Calculated density and volume per atom for crystals of space group Im-3m

For 7 crystals of space group Im-3m, the table gives the density and volume per atom as calculated with PBE in VASP. The mean atomic mass follows from the chemical formula alone and did not need any calculation.

```
crystal	mean atomic mass (u)	density (g/cm³)	volume per atom (Å³)
BeTe3	97.95	6.0	27.08
LuH4	35.80	5.5	10.89
Ag	107.87	7.1	25.28
TiH4	10.38	2.2	7.75
Si4B	24.63	3.0	13.79
Sn3O	93.03	6.6	23.25
B3As4	47.45	5.6	14.06
```

A higher mean atomic mass mostly goes with a larger volume per atom in this table. LuH4 goes against this tendency. Its mean atomic mass is higher than that of Si4B (35.80 u against 24.63 u), yet its volume per atom, 10.89 Å³, is smaller than the 13.79 Å³ of Si4B. The volume per atom ranges from 7.75 Å³ for TiH4 to 27.08 Å³ for BeTe3.